## Comparing formation energy and density across crystals that contain sulfur

For 11 crystals that contain sulfur, the formation energy and density were calculated with PET-OMAD-S. The calculations were done in UPET. The table shows the results. The mean atomic mass follows from the formula alone. No calculation was needed for it.

```
crystal     structure  formation energy (eV/atom)  mean atomic mass (u)  density (g/cm³)
Al2GaInS6          Cm                      −0.839                    43            3.604
Zn3TeS2         I-4m2                      −0.637                    65            4.891
Sn2Pb6SeS7       Imm2                      −0.521                   112            7.245
La3PbS4         Pm-3m                      −1.699                    94            6.282
Cd4HgSeS4       I-4m2                      −0.527                    86            5.585
RbCuS2           Cmcm                      −0.560                    53            2.866
Cd4Te3S            Cm                      −0.414                   108            5.665
K5PS4Cl2         Amm2                      −1.300                    35            1.962
CdPbS2         P4/mmm                      −0.481                    96            6.986
Ga2TeS2        I4_1md                      −0.563                    66            4.385
GaInS3             Cm                      −0.573                    56            4.432
```

When the formation energy is higher, the mean atomic mass is usually higher too. One exception can be seen when RbCuS2 is compared with La3PbS4. RbCuS2 has the higher formation energy, −0.560 eV/atom against −1.699 eV/atom. But its mean atomic mass is lower, 53 u against 94 u. The 3 crystals that contain cadmium have a mean formation energy of −0.474 eV/atom. The other crystals have a mean formation energy of −0.837 eV/atom.